### Summary of densities of states near the Fermi level for crystals of space group I4/mmm

The following table summarises densities of states near the Fermi level for 6 crystals of space group I4/mmm. The values were computed in VASP at the BLYP level. Prior to these calculations, the structures had been relaxed with PBE. The mean atomic mass is not a result of the calculations but follows from the formula.

\begin{tabular}{lrr}
\hline
crystal & mean atomic mass (u) & DOS within 0.2 eV of the Fermi level (states/eV per atom) \\
\hline
Co2NiSi6 & 38.3 & 0.26 \\
CsMn2B2 & 52.9 & 0.47 \\
CaFe2As2 & 60.3 & 0.49 \\
CsMn2P2 & 60.9 & 0.69 \\
CsMn2Bi2 & 132.1 & 0.96 \\
FeNi3 & 58.0 & 1.01 \\
\hline
\end{tabular}

At the ends of the range of the density of states near the Fermi level stand FeNi3 (1.01 states/eV per atom) and Co2NiSi6 (0.26 states/eV per atom). The mean atomic mass and the density of states near the Fermi level tend to rise together, with a higher mean atomic mass usually accompanied by a higher density of states near the Fermi level. An exception is seen for CsMn2P2 and FeNi3: CsMn2P2 has the higher mean atomic mass of the two (60.9 u against 58.0 u), yet its density of states near the Fermi level is lower (0.69 states/eV per atom against 1.01 states/eV per atom).